Calculations with HSE06@PBE in GPAW provided the ionisation energy, electron affinity and minimum direct gap of 13 films with (110) faces, which are summarized in the table below. These calculations start from structures that had previously been relaxed with PBEsol.

| crystal | crystal structure | film | ionisation energy (eV) | electron affinity (eV) | minimum direct gap (eV) |
|---|---|---|---|---|---|
| MgF2(110) | rutile | 13.1 Å | 10.8 | 2.525 | 8.3 |
| RbCl(110) | CsCl type | 11.0 Å | 6.5 | 0.951 | 5.5 |
| HfO2(110) | I4_1/amd | 7.0 Å | 7.1 | 2.050 | 5.1 |
| ZnBeO2(110) | I-42d | 6.0 Å | 7.7 | 3.209 | 4.8 |
| SnSiO4(110) | C222_1 | 10.2 Å | 9.7 | 5.476 | 4.5 |
| ZnO(110) | zinc blende | 4.8 Å | 7.4 | 4.207 | 3.2 |
| B3AsP2(110) | – | 10 Å, As at the surface | 5.6 | 4.316 | 2.5 |
| BAs(110) | zinc blende | 10.1 Å | 5.5 | 4.347 | 2.4 |
| CdTe(110) | zinc blende | 6.9 Å | 5.6 | 3.399 | 2.2 |
| Cd2TeSe(110) | – | 9 Å, Te at the surface | 5.7 | 3.700 | 2.0 |
| Ca3BN3(110) | P4/mmm | 10.0 Å | 3.5 | 1.739 | 1.7 |
| Cd5Te2S3(110) | – | 10 Å, Te at the surface | 5.4 | 3.730 | 1.6 |
| In5Bi2Sb3(110) | – | 12 Å, Bi at the surface | 4.4 | 3.435 | 1.0 |

The minimum direct gap and the ionisation energy tend to rise together: a larger minimum direct gap usually comes with a higher ionisation energy. Against this trend, RbCl(110) has a larger minimum direct gap than SnSiO4(110) (5.5 eV versus 4.5 eV), and still the ionisation energy of RbCl(110) is lower: 6.5 eV against 9.7 eV. Among these crystals, MgF2(110) has the largest minimum direct gap (8.3 eV), while In5Bi2Sb3(110) has the smallest (1.0 eV). The mean minimum direct gap is 3.9 eV for the crystals outside the group of 3 that contain cadmium, and 1.9 eV within that group.